# Table: density, minimum optical phonon frequency and maximum zone-centre phonon frequency without LO shift of crystals of three elements

For 14 crystals of three elements, the density, minimum optical phonon frequency and maximum zone-centre phonon frequency without LO shift were calculated with PBEsol using Quantum ESPRESSO 7.5. The results are tabulated below.

| crystal | structure | density (g/cm³) | min. optical phonon at Γ (cm⁻¹) | max. phonon at Γ, no LO shift (cm⁻¹) |
|---|---|---|---|---|
| ZrSiO4 | I4_1/a | 5.2 | 196.8 | 868.1 |
| ZrNbSi | P3m1 | 6.2 | 168.6 | 405.2 |
| ScRhSe | half-Heusler | 7.0 | 165.5 | 235.6 |
| Ti2CN4 | P-3m1 | 3.8 | 164.8 | 2109.0 |
| ScAlN2 | R3m | 3.4 | 161.8 | 685.6 |
| HfVN2 | P4/mmm | 10.5 | 143.9 | 577.3 |
| YNbO4 | P2/c | 5.7 | 143.3 | 795.9 |
| BaTaO3 | cubic perovskite | 9.0 | 120.5 | 567.3 |
| MgZnCd2 | Heusler | 6.9 | 89.5 | 204.0 |
| TiAlPt2 | P4mm | 12.5 | 85.8 | 314.0 |
| NaCuSe | P4/nmm | 5.0 | 50.0 | 190.1 |
| InAlSb2 | P-4m2 | 5.1 | 47.7 | 305.6 |
| Al7As6P | R3m | 3.5 | 40.6 | 437.4 |
| Zn3CdSe4 | Cm | 5.5 | 37.9 | 216.5 |

At the top of the range for density stood TiAlPt2 with 12.5 g/cm³, and at the bottom stood ScAlN2 with 3.4 g/cm³. No clear tendency linked the density to the maximum zone-centre phonon frequency without LO shift among these crystals.